Formation energy and elastic constant C13 of crystals that contain aluminium

This table lists the formation energy and elastic constant C13 of 19 crystals that contain aluminium, which I calculated with MACE-MPA-0 in MACE.

```
crystal        structure  formation energy (eV/atom)  C13 (GPa)
AlGaIn2O4          P-3m1                      -1.855         35
Al3GaIn3As7          R3m                      -0.333         35
AlGaS3              R-3c                      -0.694         35
Al6InSb5P2           R3m                      -0.204         38
AlGa2SbP4          P-4m2                      -0.253         54
Al4AsP3              R3m                      -0.593         55
ZnAl4Ni             I422                      -0.217         66
GaAlP2             P-4m2                      -0.530         69
Al6Cu2Ru          I4/mmm                      -0.250         82
Al5Ga5As2C6         P3m1                       0.205         84
Y2AlGa2N5           R-3m                      -0.804         86
LaAlGa2O6             R3                      -2.595         93
Mg2AlInO5       P6_3/mmc                      -2.609         93
Al5Mo3            P4/mmm                      -0.147        114
Al3CoNiRu           P4mm                      -0.646        117
Al6Ni5Rh          P4/mmm                      -0.726        146
NbAl5Ni4          P4/mmm                      -0.604        148
Ti2MnAl2FePt2      P-4m2                      -0.702        150
NbAlNiRu            P4mm                      -0.440        175
```

The formation energy and the elastic constant C13 appear unrelated in this set of crystals. Of all the crystals here, Al5Ga5As2C6 has the highest formation energy (0.205 eV/atom) and Mg2AlInO5 the lowest formation energy (-2.609 eV/atom).